The maximum zone-centre phonon frequency without LO shift, formation energy and minimum optical phonon frequency of crystals that contain zirconium

This table holds calculated values of the maximum zone-centre phonon frequency without LO shift, formation energy and minimum optical phonon frequency for 15 crystals that contain zirconium, obtained with PET-OMAD-S in UPET.

\begin{tabular}{lrrr}
\hline
crystal & max. phonon at Γ, no LO shift (cm⁻¹) & formation energy (eV/atom) & min. optical phonon at Γ (cm⁻¹) \\
\hline
ZrNb7N8 (Cmmm) & 624 & -1.28 & -225.7 \\
ZrIn2S2N2 (P-6m2) & 620 & -0.47 & -203.6 \\
BaSrZr2S6 (P-6m2) & 371 & -1.76 & -98.8 \\
ZrHf2TaSi4 (Pmmm) & 367 & -0.48 & -75.4 \\
ZrTiSi2 (Cmmm) & 358 & -0.59 & -63.4 \\
ZrTaGe2 (Pmmm) & 291 & -0.38 & -36.1 \\
BaZrSi2Ge2 (Imm2) & 428 & -0.39 & -30.8 \\
ZrW2N3 (P3m1) & 678 & -0.49 & 10.7 \\
ZrSi6Ge2C5 (R3m) & 873 & 0.11 & 11.8 \\
Zr3Cu2Rh (Cmmm) & 198 & -0.34 & 33.8 \\
Zr2Hf3N5 (C2/m) & 555 & -1.96 & 103.5 \\
Zr5C2N3 (R-3m) & 603 & -1.61 & 104.6 \\
Zr2Ag (I4/mmm) & 203 & -0.12 & 114.0 \\
ZrRh3 (Cu3Au type) & 217 & -0.71 & 155.4 \\
ZrTiC2 (Pmmn) & 680 & -0.87 & 196.0 \\
\hline
\end{tabular}

The minimum optical phonon frequency ranges from −225.7 cm⁻¹ for ZrNb7N8 to 196.0 cm⁻¹ for ZrTiC2. We find no clear connection between the maximum zone-centre phonon frequency without LO shift and the minimum optical phonon frequency of these crystals. The mean minimum optical phonon frequency is 104.1 cm⁻¹ among the 3 crystals that contain carbon and −26.4 cm⁻¹ among the others. A close match in maximum zone-centre phonon frequency without LO shift, 678 cm⁻¹ for ZrW2N3 and 680 cm⁻¹ for ZrTiC2, comes here with a clear gap in minimum optical phonon frequency, 10.7 cm⁻¹ against 196.0 cm⁻¹.

The table lists imaginary phonon frequencies as negative numbers. Any negative value therefore marks a structure that is not stable in this form.